## Computed density, bulk modulus and shear modulus of selected crystals of space group Cm

The data set contains 16 crystals of space group Cm. For each, the density, bulk modulus and shear modulus were calculated with PET-MAD-S 1.6+D3(BJ), using UPET.

| crystal | density (g/cm³) | bulk modulus (GPa) | shear modulus (GPa) |
|---|---|---|---|
| BiSb3Te2Se4 | 6.50 | 34.69 | 19 |
| In2BiSbTe6 | 6.86 | 32.00 | 13 |
| PtSn3Se2S6 | 5.53 | 41.68 | 24 |
| Nb2Br7Cl | 4.55 | 16.51 | 9 |
| Al2In2BAs5 | 4.96 | 70.22 | 40 |
| Al2Ga2InN5 | 5.41 | 189.92 | 105 |
| W4TeS7 | 7.89 | 53.46 | 34 |
| Cd6TeSe2S3 | 5.31 | 53.45 | 14 |
| W2MoSe2S4 | 7.39 | 54.36 | 36 |
| GeSnSb4Te8 | 6.32 | 31.50 | 17 |
| InSbTe2Se | 6.28 | 27.73 | 10 |
| WMoO4 | 8.24 | 112.11 | 71 |
| GaInSb2 | 5.66 | 46.12 | 24 |
| Ga6Te4SeS | 5.03 | 20.55 | 13 |
| In4TeSe2S | 5.36 | 28.20 | 15 |
| In4Se3S | 5.30 | 30.27 | 16 |

Al2Ga2InN5 shows the highest bulk modulus in the set, 189.92 GPa, while Nb2Br7Cl shows the lowest, 16.51 GPa. Across the table, the bulk modulus mostly rises with the shear modulus, though not in every case. BiSb3Te2Se4 and Cd6TeSe2S3 run against the tendency: with a shear modulus of 19 GPa against 14 GPa, BiSb3Te2Se4 has the higher shear modulus, whereas its bulk modulus, 34.69 GPa against 53.45 GPa, is lower. Separating the 3 crystals that contain gallium from the others gives mean values of the bulk modulus of 85.53 GPa and 45.09 GPa, respectively.